The table lists the volume per atom, transverse speed of sound and Poisson's ratio of 7 crystals of four elements. All values were calculated with MACE-MPA-0 in MACE 0.3.16.

| crystal | structure | volume per atom (Å³) | transverse speed of sound (km/s) | Poisson's ratio |
|---|---|---|---|---|
| Hf2NbAl3C6 | C2 | 11.32 | 3.70 | 0.28 |
| Zr2Hf3TiN6 | Cm | 11.56 | 3.63 | 0.29 |
| Al3As2PO12 | C2 | 14.53 | 3.12 | 0.11 |
| Ba3Sn2B6O16 | P-1 | 12.98 | 2.62 | 0.30 |
| MgZn2CdO4 | P1 | 14.03 | 2.33 | 0.37 |
| GaInSbAs | R3m | 30.18 | 2.05 | 0.30 |
| Cs2InAuI6 | P4/mmm | 43.87 | 1.23 | 0.31 |

The volume per atom ranges from 11.32 Å³ for Hf2NbAl3C6 to 43.87 Å³ for Cs2InAuI6. Crystals with a larger volume per atom mostly have a lower transverse speed of sound. Compare Al3As2PO12 and Ba3Sn2B6O16. Al3As2PO12 has a larger volume per atom, 14.53 Å³ against 12.98 Å³. Yet its transverse speed of sound is higher, 3.12 km/s against 2.62 km/s.